Calculated values of Fermi velocity, density and volume per atom for 12 crystals that contain tantalum are collected in the table. The calculations used r2SCAN in VASP 6.6.1.

| crystal | structure | mean Fermi velocity (×10⁵ m/s) | density (g/cm³) | volume per atom (Å³) |
|---|---|---|---|---|
| TiTaN2 | P4/mmm | 8.817 | 10.50 | 10.153 |
| TaW | P4/mmm | 7.232 | 17.69 | 17.123 |
| ZrTaSi2 | Pmmm | 6.110 | 8.11 | 16.809 |
| TaVC2 | P4/mmm | 5.336 | 10.41 | 10.207 |
| TaMoN2 | P-6m2 | 4.694 | 12.06 | 10.495 |
| TiTaNb2 | Heusler | 4.221 | 9.70 | 17.747 |
| HfTaSiC | R3m | 4.184 | 11.29 | 14.694 |
| SrTaSe2 | P-6m2 | 3.593 | 6.67 | 26.539 |
| Hf2TaC | Imm2 | 2.763 | 13.78 | 16.569 |
| TiTaCuRu | P4mm | 2.744 | 11.02 | 14.823 |
| TiTaAlRu | P4mm | 2.588 | 9.31 | 15.906 |
| TaPd3 | Cu3Au type | 2.141 | 13.53 | 15.347 |

Of the crystals in the table, SrTaSe2 has the largest volume per atom, 26.539 Å³, and TiTaN2 the smallest volume per atom, 10.153 Å³. The density does not follow the volume per atom in any clear way across these crystals. To get the density, divide the mean atomic mass (in u) by the volume per atom (in Å³) and multiply by 1.6605. The result is in g/cm³.